### Formation energy, maximum atomic spin moment and mean nearest-neighbour distance for a set of crystals that contain niobium

The data set covers 8 crystals that contain niobium. For each of them it gives the formation energy, maximum atomic spin moment and mean nearest-neighbour distance, calculated with PBE using VASP.

| crystal | structure | formation energy (eV/atom) | max. spin moment of an atom (μB) | mean nearest-neighbour distance (Å) |
|---|---|---|---|---|
| GdNbO4 | Cmmm | -2.9958 | 6.76 | 2.042 |
| Nb3CrN4 | R-3m | -0.8472 | 2.34 | 2.159 |
| Nb3VN4 | Pm-3m | -0.9870 | 1.33 | 2.184 |
| Ti2Nb2Co5Ni | P4/mmm | -0.1761 | 1.14 | 2.556 |
| NbRuPb2O6 | P4/mbm | -1.5905 | 0.76 | 2.107 |
| Ta3NbCo8 | R3m | -0.2049 | 0.33 | 2.504 |
| ZrTi2NbO8 | P-1 | -3.0027 | 0.26 | 2.001 |
| Nb4FeSi | P4/mcc | -0.3125 | 0.00 | 2.572 |

At the top end of the formation energy range stands Ti2Nb2Co5Ni with -0.1761 eV/atom. The bottom end is ZrTi2NbO8 with -3.0027 eV/atom. Sorting by mean nearest-neighbour distance brings out a trend: the formation energy is mostly higher where the mean nearest-neighbour distance is larger, even if not in every case. For Nb3VN4 and Nb3CrN4 the tendency is reversed: mean nearest-neighbour distance 2.184 Å against 2.159 Å, formation energy -0.9870 eV/atom against -0.8472 eV/atom, so Nb3VN4 has the larger mean nearest-neighbour distance but the lower formation energy. A mean formation energy of -2.5297 eV/atom is found for the 3 crystals that contain oxygen, and one of -0.5055 eV/atom for all others.